### Band gap and electron affinity across films that contain sulfur

Below are 9 films that contain sulfur. The band gap and electron affinity in the table come from PBE calculations run in GPAW.

```
crystal,crystal structure,film,band gap (eV),electron affinity (eV)
OsS2(001),Pa-3,5.7 Å,0.5,4.409
MoSBr(001),F-43m,5.0 Å,0.2,4.559
Cs3Na6B3S2O7(100),–,"9 Å, S at the surface",1.7,1.691
Li2S(110),antifluorite,6.1 Å,3.2,2.143
KLi2PS4(100),I-42m,16.3 Å,2.4,3.417
In2S3(0001),R-3c,11.9 Å,0.9,5.830
Cs2TeC2SN2(100),–,"8 Å, Te at the surface",3.5,1.609
ZnCdHg2S4(010),Cm,4.1 Å,1.7,4.133
CdS(10-10),wurtzite,14.5 Å,1.3,4.623
```

Of all entries, In2S3(0001) has the largest electron affinity (5.830 eV), while the electron affinity of Cs2TeC2SN2(100) is smallest (1.609 eV). The band gap and the electron affinity tend to move in opposite directions in this table.

An exception to this is In2S3(0001) compared with MoSBr(001). Its band gap is larger (0.9 eV against 0.2 eV), and still its electron affinity (5.830 eV) is larger than that of MoSBr(001) (4.559 eV). CdS(10-10) and OsS2(001) are another exception: CdS(10-10) has the larger band gap (1.3 eV against 0.5 eV), yet its electron affinity is larger, at 4.623 eV compared with 4.409 eV for OsS2(001).